### Current results on surface energy, ionisation energy, electron affinity and band gap for films with (100) faces

I have now computed surface energy, ionisation energy, electron affinity and band gap for 16 films with (100) faces with PBEsol, running VASP 6.6.1, and the results are collected in the following table.

```
crystal          crystal structure    film  surface energy (J/m²)  ionisation energy (eV)  electron affinity (eV)  band gap (eV)
Cd3Br4F2(100)               I4/mmm  11.9 Å                  0.141                   6.898                   5.121          1.778
LiSiNO(100)                 Pca2_1   7.8 Å                  1.674                   6.053                   2.523          3.531
K2MgCl4(100)                I4/mmm   7.4 Å                  0.209                   6.040                   1.806          4.234
HfTiO4(100)                   C2/m   5.1 Å                  1.126                   5.988                   3.309          2.680
Cd3Te2Se(100)                 Imm2   6.8 Å                  0.306                   5.362                   3.863          1.499
GaIn2As2N(100)                Imm2   3.8 Å                  0.387                   5.359                   3.865          1.495
BiSbSe3(100)                  Pnma   5.8 Å                  0.124                   5.337                   4.479          0.858
Zn5TeSe2S2(100)               Imm2   6.0 Å                  0.435                   5.174                   3.768          1.406
AlGa2As3(100)                 Imm2   6.0 Å                  0.781                   5.136                   4.951          0.185
GaIn4As4P(100)               I-4m2   6.3 Å                  0.630                   4.917                   4.673          0.244
Si3C(100)                   Pmn2_1  10.0 Å                  1.254                   4.864                   4.422          0.442
In3SbP2(100)                 I-4m2  10.8 Å                  0.549                   4.677                   4.129          0.548
GePbSeS(100)                Pmn2_1   8.0 Å                  0.275                   4.640                   3.790          0.850
Ge2SnPb(100)                Pmn2_1   4.4 Å                  0.562                   4.460                   4.223          0.236
YSc2InN4(100)                I-4m2   4.6 Å                  0.999                   3.605                   2.645          0.960
CaGaN(100)                  P4/nmm   3.5 Å                  1.018                   2.941                   2.240          0.702
```

I find the highest ionisation energy for Cd3Br4F2(100), at 6.898 eV, and the lowest ionisation energy for CaGaN(100), at 2.941 eV. As far as I can see, the ionisation energy tends to follow the band gap: where the band gap is larger, the ionisation energy is usually higher too. The trend does not hold for YSc2InN4(100) and AlGa2As3(100). Although the band gap of YSc2InN4(100) is larger (0.960 eV compared with 0.185 eV), its ionisation energy of 3.605 eV is lower than the 5.136 eV of AlGa2As3(100). The same kind of exception appears for GePbSeS(100) and GaIn4As4P(100). With 0.850 eV, the band gap of GePbSeS(100) is larger than the 0.244 eV of GaIn4As4P(100), yet the ionisation energy of GePbSeS(100), 4.640 eV, is lower than that of GaIn4As4P(100), 4.917 eV.